**Crystals with the Heusler structure compared by shear modulus and lattice parameter a**

The table lists the shear modulus and lattice parameter a of 8 crystals with the Heusler structure, all calculated with PET-OMAD-S in UPET 0.3.1.

```
crystal,shear modulus (GPa),a (Å)
LiCo2Ge,99,5.52
Al2CuRh,45,5.93
LiAl2Ru,56,5.97
LiGa2Ru,37,5.98
TaInNi2,54,6.10
LiMg2Pt,35,6.36
LiIn2Ru,43,6.43
ScInAu2,30,6.68
```

LiCo2Ge has the highest shear modulus in the table, 99 GPa, while ScInAu2 has the lowest, 30 GPa. On the whole, the crystals with a larger lattice parameter a are the ones with a lower shear modulus.

Compare LiAl2Ru and Al2CuRh. The lattice parameter a of LiAl2Ru is larger (5.97 Å against 5.93 Å), but its shear modulus is higher (56 GPa against 45 GPa). Down one group, LiAl2Ru 56 GPa, LiGa2Ru 37 GPa, LiIn2Ru 43 GPa, the shear modulus goes up at some steps and down at others.